## Computed data for films with (10-11) faces: surface energy and density of states near the Fermi level

All values in the table were calculated with PBEsol in VASP and give the surface energy and density of states near the Fermi level of 12 films with (10-11) faces.

```
crystal          crystal structure    film  surface energy (J/m²)  DOS within 0.2 eV of the Fermi level (states/eV per atom)
Ni(10-11)                      hcp   3.7 Å                    2.4                                                        2.1
Co6Ir(10-11)                   R-3   4.2 Å                    2.9                                                        1.4
Pt4Os(10-11)                  R-3m   7.1 Å                    2.3                                                        1.3
CoRh(10-11)                   R-3m   4.5 Å                    2.5                                                        1.3
Ni2Cu3(10-11)                 R-3m   6.4 Å                    2.3                                                        1.0
SrIn2(10-11)              P6_3/mmc   7.6 Å                    0.9                                                        0.8
Nb2WMo2(10-11)                R-3m  11.3 Å                    3.3                                                        0.8
GeSb2Te4(10-11)               R-3m   3.8 Å                    0.4                                                        0.5
Ge(10-11)                 P6_3/mmc   9.3 Å                    0.5                                                        0.4
Ag(10-11)                     R-3m   7.4 Å                    1.0                                                        0.3
SnP3(10-11)                   R-3m  16.3 Å                    0.4                                                        0.2
SrAl2Si2(10-11)              P-3m1   9.7 Å                    0.7                                                        0.1
```

As a tendency, a higher surface energy is found together with a higher density of states near the Fermi level. One exception is Ni(10-11), whose density of states near the Fermi level (2.1 states/eV per atom) is higher than that of Nb2WMo2(10-11) (0.8 states/eV per atom) while its surface energy (2.4 J/m²) is lower than that of Nb2WMo2(10-11) (3.3 J/m²).